This table covers 13 crystals of three elements. Its columns hold the band gaps, which we obtain from TPSS calculations in VASP 6.6.1. HSE06 supplies the relaxed structures on which these calculations rest. Unlike the other columns, the mean atomic mass is not a calculated result but follows from the formula.

| crystal | mean atomic mass (u) | band gap (eV) |
|---|---|---|
| Sc2Ge2O7 (C2/m) | 32 | 4.730 |
| ZrGeO4 (I4_1/a) | 38 | 4.213 |
| LiNbO3 (R3c) | 30 | 3.764 |
| ScGaO3 (Pmn2_1) | 33 | 3.154 |
| ScInO3 (Pmn2_1) | 42 | 2.481 |
| YScO3 (Pmn2_1) | 36 | 2.279 |
| AlCuO2 (R-3m) | 31 | 1.967 |
| InAlN2 (Pna2_1) | 42 | 1.622 |
| MgSiAs2 (I-42d) | 51 | 1.242 |
| GaCuO2 (R-3m) | 41 | 0.977 |
| Mg2AsP7 (P1) | 34 | 0.512 |
| Mg3BN3 (P4/mmm) | 18 | 0.336 |
| ScTiO3 (Pmn2_1) | 28 | 0.227 |

Across the table, the band gap and the mean atomic mass vary without a clear pattern between them. Sc2Ge2O7 has the largest band gap in the table, 4.730 eV, and ScTiO3 has the smallest band gap, 0.227 eV. Splitting the table, we find a mean band gap of 0.697 eV among the 3 crystals that contain magnesium and 2.541 eV among the remaining ones.